# Surface energy and electron affinity of films that contain tungsten

This entry covers 16 films that contain tungsten. Their surface energy and electron affinity were calculated with PBE, using VASP.

```
crystal          crystal structure    film  surface energy (J/m²)  electron affinity (eV)
WPbO4(001)                  I4_1/a  12.2 Å                   0.23                   4.057
HgWTeO6(100)               P-42_1m  10.6 Å                   0.31                   5.128
Li4WO4(101)                   I4/m   8.8 Å                   0.35                   2.111
CaWO4(001)                  I4_1/a   5.8 Å                   0.38                   3.287
TiWO5(100)                  Pmn2_1   7.6 Å                   0.46                   4.722
La2WO6(11-20)                  R-3  12.8 Å                   0.60                   2.760
TaWCO(11-20)                  P3m1   6.1 Å                   0.74                   4.028
Sr2ZnWO6(010)               P2_1/c   5.7 Å                   0.75                   2.186
WO3(100)                    P4/ncc   8.0 Å                   0.78                   6.695
Sr2NiWO6(100)                 I4/m   5.6 Å                   0.82                   3.572
Li2WGeO6(11-20)                R-3   7.6 Å                   1.00                   5.336
NiWO4(001)                    P2/c   9.9 Å                   1.09                   5.973
MgWO4(001)                    P2/c   7.5 Å                   1.13                   4.127
WMoN2(11-20)                  P3m1   5.9 Å                   1.23                   4.073
HfWO4(100)                  Pmn2_1   4.6 Å                   1.64                   2.724
WSiC2(11-20)                   R3m   6.2 Å                   1.93                   4.590
```

Knowing the electron affinity of a crystal in this table says little about its surface energy. WPbO4(001) and WMoN2(11-20) are close in electron affinity: 4.057 eV and 4.073 eV. In surface energy they are far apart: 0.23 J/m² and 1.23 J/m². The largest electron affinity here is 6.695 eV, for WO3(100). The smallest is 2.111 eV, for Li4WO4(101).